**Computed density, Young's modulus and mean nearest-neighbour distance for a set of crystals of space group P3m1 that contain germanium**

For 6 crystals of space group P3m1 that contain germanium, the density, Young's modulus and mean nearest-neighbour distance were calculated with PET-OMat-S in UPET, and the table gathers the results.

| crystal | density (g/cm³) | Young's modulus (GPa) | mean nearest-neighbour distance (Å) |
|---|---|---|---|
| GeSn | 5.262 | 61.79 | 2.6544 |
| NiPdGe | 9.353 | 54.76 | 2.4477 |
| Si5Ge2Sn5 | 4.516 | 55.49 | 2.5524 |
| SiGe7Pb4 | 6.341 | 50.77 | 2.5857 |
| Ge7Pb | 5.662 | 70.96 | 2.5366 |
| Ni2Ir2SiGe | 12.763 | 56.56 | 2.4598 |

Si5Ge2Sn5 has the lowest density in the set, 4.516 g/cm³, while that of Ni2Ir2SiGe is the highest, at 12.763 g/cm³. A larger mean nearest-neighbour distance generally goes with a lower density here, although individual crystals may not follow it. The rule does not hold for every pair. GeSn has a larger mean nearest-neighbour distance than Si5Ge2Sn5 (2.6544 Å against 2.5524 Å), yet a higher density (5.262 g/cm³ against 4.516 g/cm³).